# Calculated lattice parameter a and density of crystals of space group R3

The lattice parameter a and density given here for 6 crystals of space group R3 are calculated values (PBEsol+U, SIESTA). The column of mean atomic masses follows from the formulas and requires no calculation of the crystals.

<table>
<tr><th>crystal</th><th>a (Å)</th><th>density (g/cm³)</th><th>mean atomic mass (u)</th></tr>
<tr><td>Ti2MnNiO6</td><td>5.1436</td><td>4.83</td><td>31</td></tr>
<tr><td>Ca2TiSnO6</td><td>5.4466</td><td>4.42</td><td>34</td></tr>
<tr><td>ScFeBi2O6</td><td>5.6560</td><td>7.87</td><td>61</td></tr>
<tr><td>NiSnBi2O6</td><td>5.6971</td><td>8.75</td><td>69</td></tr>
<tr><td>HfNiBi2O6</td><td>5.6783</td><td>9.52</td><td>75</td></tr>
<tr><td>NiPbBi2O6</td><td>5.7944</td><td>9.35</td><td>78</td></tr>
</table>

A higher mean atomic mass is mostly accompanied by a larger lattice parameter a in this table. HfNiBi2O6 and NiSnBi2O6 do not follow this trend. HfNiBi2O6 has the higher mean atomic mass (75 u against 69 u), but its lattice parameter a is smaller (5.6783 Å against 5.6971 Å).